# The effective electron mass, band gap and volume per atom of crystals of space group R-3m that contain carbon

This table holds calculated values, not measured ones: the effective electron mass, band gap and volume per atom of 6 crystals of space group R-3m that contain carbon, obtained with LDA in CP2K.

```
crystal	electron mass (mₑ)	band gap (eV)	volume per atom (Å³)
MgCN2	0.885	3.7	10.638
Ca3MgC4N8	0.587	3.4	12.980
CaCN2	0.592	3.3	13.840
CdCN2	0.680	2.2	12.715
Al4C3	0.341	1.4	11.053
MgSn3C4N8	0.538	0.6	14.043
```

I find the largest band gap for MgCN2, 3.7 eV, and the smallest for MgSn3C4N8, 0.6 eV. Crystals with a larger band gap mostly have a larger effective electron mass as well. The tendency does not hold for Ca3MgC4N8 and CdCN2. The band gap of Ca3MgC4N8 is 3.4 eV and that of CdCN2 is 2.2 eV, but the effective electron mass of Ca3MgC4N8, 0.587 mₑ, is smaller than the 0.680 mₑ of CdCN2.